# Table of point defects in crystals that contain bismuth with their distance to the site's neighbours and change in volume per atom

This covers 11 point defects in crystals that contain bismuth. The distance to the site's neighbours and change in volume per atom in the table were all obtained from PET-MAD-S 1.6+D3(BJ) calculations in UPET.

```
crystal	crystal structure	defect	mean distance to neighbours (Å)	change in volume (%)
Bi2Te2Se	P2/m	12.5% I	3.3359	1.37
BiSbTe3	R3m	14.3% Pb	3.2062	0.00
Bi2TeSe	P3m1	16.7% Sn	3.1512	-0.76
BiTe	P-3m1	Sb-doped, cell of 36 atoms	3.1213	-0.41
BiSb3Te5Se	R3m	Br-doped, cell of 40 atoms	3.0364	0.95
BiSb3Te4Se2	R3m	11.1% Sn	3.0041	-0.28
BiSb3Se6	R3m	16.7% Br	2.9605	3.33
Bi2Te2S	R-3m	Se-doped, cell of 35 atoms	2.8499	-0.57
BiSBr	Pnma	Se-doped, cell of 24 atoms	2.7951	1.09
Bi2Sb2Se3S3	Pm	16.7% P	2.6524	-1.13
AgBiP2Se6	R-3	Te-doped, cell of 40 atoms	2.4383	0.98
```

As far as this table goes, the distance to the site's neighbours doesn't follow the change in volume per atom in any consistent way. For the 7 crystals that contain tellurium, the mean distance to the site's neighbours is 3.1007 Å. For all the others it is 2.7116 Å.